In the table below, 10 films with (111) faces are listed together with their work function and density of states near the Fermi level, which were calculated with r2SCAN using VASP. All calculations were performed on structures previously relaxed with PBE.

\begin{tabular}{lrrrr}
\hline
crystal & crystal structure & film & work function (eV) & DOS within 0.2 eV of the Fermi level (states/eV per atom) \\
\hline
LaBi3(111) & Cu3Au type & 11.6 Å & 3.905 & 0.61 \\
CeSn3(111) & – & 8 Å, Ce at the surface & 3.942 & 1.71 \\
TiH2(111) & fluorite & 17.9 Å & 4.075 & 0.61 \\
LiPd3(111) & Cu3Au type & 9.0 Å & 4.655 & 1.08 \\
NiSi2(111) & fluorite & 15.7 Å & 4.713 & 0.30 \\
ZrIr3(111) & Cu3Au type & 9.2 Å & 4.738 & 1.06 \\
Cu(111) & fcc & 16.8 Å & 4.782 & 0.30 \\
TaIr3(111) & Cu3Au type & 4.5 Å & 4.901 & 1.12 \\
CuAu(111) & – & 8 Å, Au at the surface & 4.975 & 0.27 \\
Ru(111) & fcc & 4.4 Å & 5.064 & 1.35 \\
\hline
\end{tabular}

No consistent connection is found between the work function and the density of states near the Fermi level of the crystals listed. The highest density of states near the Fermi level in the table is found for CeSn3(111) (1.71 states/eV per atom), the lowest for CuAu(111) (0.27 states/eV per atom).